The table lists the distance to the site's neighbours and density of states near the Fermi level of 7 point defects in crystals that contain aluminium, calculated with PBE in GPAW.

| crystal | crystal structure | defect | mean distance to neighbours (Å) | DOS within 0.4 eV of the Fermi level (states/eV per atom) |
|---|---|---|---|---|
| Al4RhIr | I4/mmm | Ni-doped, cell of 24 atoms | 2.572 | 0.383 |
| CaAl2Si2 | P-3m1 | Zn-doped, cell of 30 atoms | 2.549 | 0.161 |
| Nb2AlC | P6_3/mmc | Zn-doped, cell of 32 atoms | 2.995 | 0.386 |
| AlFe | CsCl type | Sn-doped, cell of 32 atoms | 2.563 | 1.067 |
| Al4CuRu | R-3m | 25% Zn | 2.616 | 0.404 |
| Al2GeI2 | – | As-doped, sheet, cell of 35 atoms | 2.660 | 0.224 |
| Al4CuPt | I422 | 25% In | 3.086 | 0.378 |

In this table, the distance to the site's neighbours and the density of states near the Fermi level show no clear relation. The density of states near the Fermi level is highest for Sn-doped AlFe, at 1.067 states/eV per atom, and lowest for Zn-doped CaAl2Si2, at 0.161 states/eV per atom. Ni-doped Al4RhIr and Sn-doped AlFe have nearly the same distance to the site's neighbours (2.572 Å and 2.563 Å) but clearly different densities of states near the Fermi level (0.383 states/eV per atom and 1.067 states/eV per atom).